**Calculated values of electron affinity and mean nearest-neighbour distance for films that contain germanium**

This table gives the electron affinity and mean nearest-neighbour distance of 16 films that contain germanium. All values were calculated with PBE using GPAW.

\begin{tabular}{lrrrr}
\hline
crystal & crystal structure & film & electron affinity (eV) & mean nearest-neighbour distance (Å) \\
\hline
K2Ge2CS(11-20) & P3m1 & 7.0 Å & 1.28 & 2.44 \\
Ge2SnTe2Se(010) & Cm & 4.2 Å & 3.92 & 2.74 \\
Ge2TeS(010) & Cm & 4.0 Å & 3.95 & 2.53 \\
GeSn2C(11-20) & P3m1 & 3.9 Å & 4.09 & 2.22 \\
GeTe(11-20) & R3m & 16.9 Å & 4.10 & 2.80 \\
Ge3C(11-20) & P6\_3mc & 7.3 Å & 4.10 & 2.09 \\
Ge5Te4S(010) & Cm & 6.2 Å & 4.27 & 2.61 \\
SiGe2Pb(11-20) & R3m & 4.2 Å & 4.31 & 2.50 \\
Ge4Se5S3(100) & C2 & 15.3 Å & 4.35 & 2.31 \\
SiGe2C(11-20) & P3m1 & 3.6 Å & 4.37 & 2.00 \\
MgGeO3(001) & C2/m & 5.9 Å & 4.45 & 1.91 \\
Si3Ge5C2(010) & Cm & 7.3 Å & 4.48 & 2.12 \\
Si3GeC4(010) & Cm & 4.3 Å & 4.67 & 1.72 \\
GeSe2(010) & Fdd2 & 22.1 Å & 4.68 & 2.40 \\
GeSnO4(100) & P-42\_1m & 4.7 Å & 5.87 & 1.83 \\
Ge2Sn3O10(001) & – & 8 Å, Ge at the surface & 6.86 & 1.91 \\
\hline
\end{tabular}

There is a general tendency for the mean nearest-neighbour distance to be smaller when the electron affinity is larger. For GeTe(11-20) and K2Ge2CS(11-20), the trend is reversed: GeTe(11-20) has the larger electron affinity of the two (4.10 eV and 1.28 eV), but the mean nearest-neighbour distance of GeTe(11-20) (2.80 Å) is larger than that of K2Ge2CS(11-20) (2.44 Å).

I also find the tendency broken for SiGe2Pb(11-20) and GeSn2C(11-20). Here SiGe2Pb(11-20) has an electron affinity of 4.31 eV and GeSn2C(11-20) one of 4.09 eV, so the electron affinity of SiGe2Pb(11-20) is larger, but the mean nearest-neighbour distance of SiGe2Pb(11-20) is larger, at 2.50 Å against 2.22 Å. The mean nearest-neighbour distance ranges from 1.72 Å for Si3GeC4(010) to 2.80 Å for GeTe(11-20). Although their electron affinities are almost equal, at 4.09 eV for GeSn2C(11-20) and 4.10 eV for GeTe(11-20), the mean nearest-neighbour distance differs clearly: 2.22 Å against 2.80 Å.